Below are lattice parameter a and Drude plasma energy of 7 crystals of space group P6/mmm that contain gallium. All values were calculated with r2SCAN in the unnamed plane-wave code.

| crystal | a (Å) | Drude plasma energy (eV) |
|---|---|---|
| SrGa2Au3 | 5.9568 | 5.817 |
| SrGa2Pt3 | 5.6666 | 5.765 |
| SrGa2Ir3 | 5.6040 | 5.688 |
| SrGa2Ag3 | 5.7890 | 5.311 |
| YGa2 | 4.1725 | 4.781 |
| SrGa2 | 4.3175 | 3.889 |
| LaGa2 | 4.2944 | 3.847 |

The Drude plasma energy and the lattice parameter a tend to rise together: a higher Drude plasma energy mostly comes with a larger lattice parameter a. Compare SrGa2Pt3 and SrGa2Ag3: the Drude plasma energy is higher for SrGa2Pt3 (5.765 eV, against 5.311 eV), but the lattice parameter a is smaller (5.6666 Å, against 5.7890 Å). Drude plasma energy ranges from 3.847 eV for LaGa2 to 5.817 eV for SrGa2Au3.